For 18 point defects in crystals that contain barium, the density of states near the Fermi level and distance to the site's neighbours given below were computed with VASP at the PBE level.

```
crystal    crystal structure                                                                 defect  DOS within 0.4 eV of the Fermi level (states/eV per atom)  mean distance to neighbours (Å)
BaPtP                  P2_13                                             Se-doped, cell of 24 atoms                                                      0.414                           2.6654
BaMg2Al2                  Cm                                             Hg-doped, cell of 30 atoms                                                      0.578                           2.9082
BaCuP               P6_3/mmc                                                               12.5% Zn                                                      0.270                           2.4623
BaAl2P2             P6_3/mmc                                             Ge-doped, cell of 30 atoms                                                      0.154                           2.5309
BaYCu2O5              P4/mmm                                             Li-doped, cell of 36 atoms                                                      0.449                           2.0470
BaPt5                 P6/mmm                     16.7% La, −1.5% biaxial strain in the (0001) plane                                                      0.722                           3.3852
BaAl5O9             P6_3/mmc                                              C-doped, cell of 30 atoms                                                      0.384                           1.9722
Ba2NbFeO6             P4/mmm                                                                8.33% F                                                      0.225                           2.2115
BaSrTa2O6             P4/mmm                                                                4.17% N                                                      0.239                           2.0122
Cs2BaHfS4              P-3m1                                             Sc-doped, cell of 32 atoms                                                      0.634                           2.6635
Ba2HfTaO6             P4/mmm                                                                3.33% N                                                      0.170                           1.9926
BaAlGe                 P-6m2  Ga-doped, +2.25% biaxial strain in the (0001) plane, cell of 24 atoms                                                      0.554                           2.6000
BaCr2As2              I4/mmm                                             Cs-doped, cell of 25 atoms                                                      0.663                           3.4690
BaIn4Si3              P4/mmm                                                               8.33% As                                                      0.472                           2.9983
BaReO3      cubic perovskite                                                               14.3% Bi                                                      0.479                           2.2600
BaMn2As2              I4/mmm                                             Pb-doped, cell of 25 atoms                                                      0.750                           2.6596
Ba2TaSnO6             P4/mmm                                             Nb-doped, cell of 40 atoms                                                      0.118                           2.0758
BaGaCu2                 R-3m                                                                 25% Ge                                                      0.498                           2.5194
```

A larger distance to the site's neighbours is, for the most part, accompanied by a higher density of states near the Fermi level. A counterexample is given by Ge-doped BaAl2P2 and Li-doped BaYCu2O5. With a distance to the site's neighbours of 2.5309 Å, Ge-doped BaAl2P2 exceeds Li-doped BaYCu2O5 (2.0470 Å) in this respect, but its density of states near the Fermi level, 0.154 states/eV per atom, is lower than the 0.449 states/eV per atom found for Li-doped BaYCu2O5. The mean distance to the site's neighbours is 2.0816 Å for the 7 crystals that contain oxygen and 2.8056 Å for all others. Although Ge-doped BaAl2P2 and BaGaCu2 with 25% Ge have nearly the same distance to the site's neighbours (2.5309 Å and 2.5194 Å), their density of states near the Fermi level differs clearly, at 0.154 states/eV per atom and 0.498 states/eV per atom.